Listed here are 7 crystals of space group Pna2_1 that contain oxygen together with their band gaps, as calculated in GPAW at the HSE06@PBE level. These calculations start from structures that had already been relaxed with PBEsol. Unlike the other columns, the mean atomic mass is fixed by the formula and was not calculated.

| crystal | mean atomic mass (u) | band gap (eV) |
|---|---|---|
| AlAgO2 | 41.7 | 2.4 |
| NbPO4 | 31.3 | 3.7 |
| NbAsO4 | 38.6 | 4.5 |
| NaGaO2 | 31.2 | 4.6 |
| LiGaO2 | 27.2 | 5.0 |
| LiNbO3 | 29.6 | 5.1 |
| SiO2 | 20.0 | 7.5 |

There is a broad tendency for the band gap to fall as the mean atomic mass rises, with some exceptions. NbAsO4 and NbPO4 run against this trend. The mean atomic mass of NbAsO4 is higher (38.6 u versus 31.3 u), while its band gap is larger (4.5 eV versus 3.7 eV). The largest band gap here belongs to SiO2 (7.5 eV), and the smallest to AlAgO2 (2.4 eV).